## Density, density of states near the Fermi level and volume per atom of crystals that contain copper

We calculated the density, density of states near the Fermi level and volume per atom of 8 crystals that contain copper at the mBEEF level with VASP. The values are listed in the table below. The mean atomic mass listed in the table is not a calculated quantity but follows directly from the chemical formula.

```
crystal     structure  density (g/cm³)  DOS within 0.2 eV of the Fermi level (states/eV per atom)  volume per atom (Å³)  mean atomic mass (u)
CuPt        CsCl type           16.540                                                        1.2                  13.0                 129.3
Cu3Au        P6_3/mmc           12.622                                                        0.3                  12.7                  96.9
InCu3      Cu3Au type            9.363                                                        0.3                  13.5                  76.4
InCu7           Fm-3m            9.217                                                        0.2                  12.6                  70.0
La2CuO4        I4/mmm            6.688                                                        0.1                  14.4                  57.9
LiCuIr2O6          R3            9.149                                                        0.5                  10.0                  55.1
Cu3AsS4         P-43m            4.436                                                        0.3                  18.4                  49.2
Al2Cu          P2_1/m            4.601                                                        0.3                  14.1                  39.2
```

Across the table, the density is highest for CuPt (16.540 g/cm³) and lowest for Cu3AsS4 (4.436 g/cm³). There is a broad tendency for the mean atomic mass to increase with the density: entries with a higher density mostly show a higher mean atomic mass.

A comparison of LiCuIr2O6 and La2CuO4 runs against this tendency. LiCuIr2O6 has the higher density of the two (9.149 g/cm³ against 6.688 g/cm³), while its mean atomic mass (55.1 u) is lower than that of La2CuO4 (57.9 u). The volume per atom is 14.4 Å³ for La2CuO4 and 10.0 Å³ for LiCuIr2O6. This difference outweighs the heavier atoms of La2CuO4, which is why La2CuO4 is the less dense crystal, density being the ratio of mean atomic mass to volume per atom.